Below are volume per atom, band gap and density of 6 crystals that contain oxygen. We calculated them with VASP 6.6.1 at the r2SCAN level.

```
crystal       structure  volume per atom (Å³)  band gap (eV)  density (g/cm³)
CuO         zinc blende                11.159           0.00              5.9
CaBiO3           P2_1/c                14.453           0.97              6.8
ScBiO3             P3m1                13.295           1.93              7.5
ZrHf2TiO8          C222                13.367           3.46              6.5
Zr2HfPb3O9         P3m1                14.570           3.53              8.6
SiO2               Cmcm                18.597           6.18              1.8
```

The largest band gap in the table belongs to SiO2, at 6.18 eV. The smallest belongs to CuO, at 0.00 eV. In this table, band gap and volume per atom tend to rise together. An example against the trend: ScBiO3 has a band gap of 1.93 eV, CaBiO3 one of 0.97 eV. The volume per atom of ScBiO3 is 13.295 Å³, which is smaller than 14.453 Å³ for CaBiO3.